# Calculated lattice parameter a and band gap of crystals of space group P-43m that contain selenium

We calculated the lattice parameter a and band gap for 6 crystals of space group P-43m that contain selenium and collected the results in the table below. The method was r2SCAN, and the program was the unnamed code. Note for beginners: the mean atomic mass was obtained from the chemical formula alone, not from the calculations.

| crystal | a (Å) | mean atomic mass (u) | band gap (eV) |
|---|---|---|---|
| Cd4Te3Se | 6.4522 | 113.93 | 1.0 |
| Hg3PbSe4 | 6.3491 | 140.61 | 0.5 |
| Hg4TeSe3 | 6.2833 | 145.86 | 0.0 |
| Cd4TeSe3 | 6.2403 | 101.77 | 0.9 |
| Mg3CdSe4 | 5.9922 | 62.65 | 2.6 |
| Hg4Te3Se | 6.4782 | 158.02 | 0.0 |

Looking down the lattice parameter a column, we found the largest value for Hg4Te3Se (6.4782 Å) and the smallest for Mg3CdSe4 (5.9922 Å). As a rule, a higher mean atomic mass went along with a larger lattice parameter a in this table. The rule was a tendency, and it had exceptions. The trend did not hold for every pair. Hg4TeSe3 had the higher mean atomic mass (145.86 u against 113.93 u), yet its lattice parameter a (6.2833 Å) was smaller than that of Cd4Te3Se (6.4522 Å).